Calculated maximum zone-centre phonon frequency without LO shift and formation energy for crystals that contain boron

We calculated the maximum zone-centre phonon frequency without LO shift and formation energy of 6 crystals that contain boron with HSE06 in VASP 6.6.1. The table gives the values. The mean atomic mass was taken from the chemical formula and was not calculated.

```
crystal,structure,"max. phonon at Γ, no LO shift (cm⁻¹)",formation energy (eV/atom),mean atomic mass (u)
ScBN2,R3m,1027,-0.7194,20.9
B2SbP,P-4m2,733,0.0550,43.6
B2PN,P-4m2,953,-0.3422,16.7
GaBAsP,R3m,732,-0.1946,46.6
GaBN2,R3m,1093,-0.5267,27.1
B2AsP,P-4m2,786,-0.2934,31.9
```

Across the table, the formation energy was generally lower for crystals whose maximum zone-centre phonon frequency without LO shift was higher. Comparing B2SbP with GaBAsP went against the tendency: the maximum zone-centre phonon frequency without LO shift of B2SbP was higher (733 cm⁻¹ against 732 cm⁻¹), yet its formation energy was higher (0.0550 eV/atom against -0.1946 eV/atom).